## Poisson's ratio and Fermi velocity in a set of crystals of space group R-3m

The table below lists the Poisson's ratio and Fermi velocity of 12 crystals of space group R-3m, as calculated with PBEsol in VASP.

```
crystal  Poisson's ratio  mean Fermi velocity (×10⁵ m/s)
Sr2N               0.322                           4.587
AlSbN2             0.337                           5.418
Zr2CO              0.262                           6.850
Pb2HN              0.291                           8.092
ZrVN2              0.260                           4.478
Nb2AlN             0.417                           2.593
GaSb               0.259                          12.895
Cd2TeS             0.329                           5.404
MgCd               0.349                          12.254
LiTiS2             0.224                           3.467
Al2AsP             0.286                           7.213
GaInAs2            0.355                           7.952
```

Of the crystals listed, Nb2AlN has the highest Poisson's ratio, 0.417, and LiTiS2 the lowest, 0.224. In this table, the Poisson's ratio and the Fermi velocity show no clear relation. Zr2CO and GaSb have nearly the same Poisson's ratio (0.262 and 0.259) but clearly different Fermi velocities: 6.850 ×10⁵ m/s and 12.895 ×10⁵ m/s.